# Table of density and volume per atom: crystals that contain tantalum

Using VASP 6.6.1 at the PBEsol level, I obtained the density and volume per atom of 16 crystals that contain tantalum, as listed below. I did not calculate the mean atomic mass. It is fixed by the chemical formula alone. Some of these crystals exist only on paper, and calculations like mine do not show which of them can be made.

\begin{tabular}{lrrr}
\hline
crystal & density (g/cm³) & volume per atom (Å³) & mean atomic mass (u) \\
\hline
TaSN (C2/m) & 6.7 & 18.7 & 75.67 \\
Li4Hf2TaV (Pmm2) & 7.2 & 17.7 & 77.08 \\
TaNb2W3 (Amm2) & 15.4 & 16.5 & 153.05 \\
Ta2PtW (Ama2) & 18.7 & 16.5 & 185.20 \\
ZrTa3Si4 (Pmm2) & 9.6 & 16.1 & 93.30 \\
Ti2TaAl12Mo (P4/mmm) & 4.7 & 15.3 & 43.53 \\
Ta2AlCo (Pmmm) & 12.5 & 14.9 & 111.95 \\
CaTaBiO6 (F-43m) & 6.8 & 14.4 & 58.44 \\
TaCo (CsCl type) & 14.2 & 14.0 & 119.94 \\
TaAlNiRu (P4mm) & 11.1 & 13.8 & 91.92 \\
ScTaGe2O6 (Pmm2) & 5.9 & 13.2 & 46.72 \\
Ba2TaOsO6 (P4/mmm) & 9.3 & 13.2 & 74.18 \\
Ti2TaSi3C6 (P3m1) & 5.1 & 11.7 & 36.08 \\
Li2Ta2CdO7 (I4/mmm) & 7.1 & 11.6 & 50.02 \\
Ta3NbGa4O16 (C2) & 7.6 & 10.6 & 48.78 \\
TaNb3N4 (Pmmm) & 10.2 & 10.5 & 64.46 \\
\hline
\end{tabular}

In most cases, the crystal with the higher mean atomic mass also has the higher density. Not every pair follows this. For TaSN the mean atomic mass is 75.67 u and for Ta3NbGa4O16 it is 48.78 u, so TaSN has the higher mean atomic mass, yet the density of TaSN, 6.7 g/cm³, is lower than that of Ta3NbGa4O16, 7.6 g/cm³. I find TaSN less dense than Ta3NbGa4O16 despite its heavier atoms. This follows from the room each atom occupies, 18.7 Å³ in TaSN against 10.6 Å³ in Ta3NbGa4O16. I find the highest density for Ta2PtW (18.7 g/cm³) and the lowest for Ti2TaAl12Mo (4.7 g/cm³).